# Films that contain silver compared by work function and density of states near the Fermi level

Using VASP with r2SCAN, we computed the work function and density of states near the Fermi level of 8 films that contain silver. The table summarizes the results. Before these calculations, the crystal structures were relaxed with PBEsol.

| crystal | crystal structure | film | work function (eV) | DOS within 0.2 eV of the Fermi level (states/eV per atom) |
|---|---|---|---|---|
| Cd2Ag4Pd21(10-11) | – | 11 Å, Cd at the surface | 4.64 | 1.23 |
| TiAg(110) | P4/nmm | 8.1 Å | 3.97 | 1.10 |
| Hf2Ag(001) | I4/mmm | 17.7 Å | 3.89 | 0.99 |
| Ag3Sn(100) | Pmmn | 4.8 Å | 4.34 | 0.44 |
| Li2AgGe(110) | Heusler | 8.7 Å | 3.37 | 0.37 |
| Al3Ag(010) | R-3m | 8.7 Å | 4.05 | 0.35 |
| AlCuAg(010) | Imm2 | 6.3 Å | 4.15 | 0.28 |
| CuAg(001) | – | 9 Å, Ag at the surface | 4.42 | 0.27 |

Of all entries, Cd2Ag4Pd21(10-11) has the highest density of states near the Fermi level, at 1.23 states/eV per atom, and CuAg(001) the lowest, at 0.27 states/eV per atom. In this table, work function and density of states near the Fermi level show no clear relation.